### Calculated substitution energy and change in volume per atom of indium-doped crystals that contain titanium

Using VASP at the PBE level, the substitution energy and change in volume per atom were worked out for 9 indium-doped crystals that contain titanium, as the table shows.

```json
[
  {"crystal": "ZrTiO4", "crystal structure": "I-4m2", "defect": "In-doped, cell of 30 atoms", "substitution energy (eV)": 6.5, "change in volume (%)": 3.023},
  {"crystal": "BaTiO3", "crystal structure": "P6_3/mmc", "defect": "In-doped, cell of 30 atoms", "substitution energy (eV)": 6.2, "change in volume (%)": 3.904},
  {"crystal": "TiN", "crystal structure": "rock salt", "defect": "In-doped, cell of 32 atoms", "substitution energy (eV)": 5.9, "change in volume (%)": 2.478},
  {"crystal": "ScTi3N4", "crystal structure": "Pm-3m", "defect": "In-doped, cell of 32 atoms", "substitution energy (eV)": 5.4, "change in volume (%)": 2.385},
  {"crystal": "Ba2TiSnO6", "crystal structure": "Fm-3m", "defect": "In-doped, cell of 40 atoms", "substitution energy (eV)": 1.8, "change in volume (%)": 1.163},
  {"crystal": "PbTiO3", "crystal structure": "P4mm", "defect": "In-doped, cell of 30 atoms", "substitution energy (eV)": 1.0, "change in volume (%)": -0.293},
  {"crystal": "TiZn", "crystal structure": "CsCl type", "defect": "In-doped, cell of 32 atoms", "substitution energy (eV)": 1.0, "change in volume (%)": 1.214},
  {"crystal": "Ti2AlN", "crystal structure": "P6_3/mmc", "defect": "In-doped, cell of 32 atoms", "substitution energy (eV)": 0.5, "change in volume (%)": 1.218},
  {"crystal": "Ti", "crystal structure": "fcc", "defect": "In-doped, cell of 27 atoms", "substitution energy (eV)": -0.8, "change in volume (%)": 1.202}
]
```

Among these crystals, In-doped BaTiO3 had the largest change in volume per atom, at 3.904 %, and In-doped PbTiO3 the smallest, at -0.293 %. Broadly, the crystals with the larger changes in volume per atom were also those with the higher substitution energies. Not every pair followed this tendency. In-doped Ti2AlN had the larger change in volume per atom (1.218 % against 1.163 % for In-doped Ba2TiSnO6), yet its substitution energy was lower: 0.5 eV against 1.8 eV.